Data on crystals of space group P2/c: shear modulus and bulk modulus

Calculations with PBEsol in the unnamed code provided the shear modulus and bulk modulus for the 14 crystals of space group P2/c in the following table.

| crystal | shear modulus (GPa) | bulk modulus (GPa) |
|---|---|---|
| ScNbO4 | 65.3 | 175 |
| AlGaCu2O4 | 72.0 | 174 |
| MgWSe4 | 18.2 | 57 |
| MgWS4 | 17.8 | 67 |
| LaTaO4 | 62.7 | 147 |
| LaNbO4 | 58.2 | 146 |
| TaGaO4 | 89.2 | 212 |
| TaInO4 | 71.0 | 181 |
| NbGaO4 | 78.5 | 205 |
| NbBiO4 | 55.5 | 136 |
| NbTlO4 | 46.6 | 143 |
| ScTaO4 | 74.3 | 184 |
| LuNbO4 | 67.9 | 164 |
| YNbO4 | 69.5 | 161 |

Crystals with a higher shear modulus mostly have a higher bulk modulus as well. One case against the tendency: YNbO4, with a higher shear modulus than ScNbO4 (69.5 GPa against 65.3 GPa), has a bulk modulus of 161 GPa, which is lower than the 175 GPa of ScNbO4. For ScNbO4 175 GPa, YNbO4 161 GPa, LaNbO4 146 GPa, which differ only in one element taken down a group, the bulk modulus drops at each step. Taking only the 3 crystals that contain gallium, the mean bulk modulus comes to 197 GPa. The remaining crystals give 142 GPa. The bulk modulus ranges from 57 GPa for MgWSe4 to 212 GPa for TaGaO4.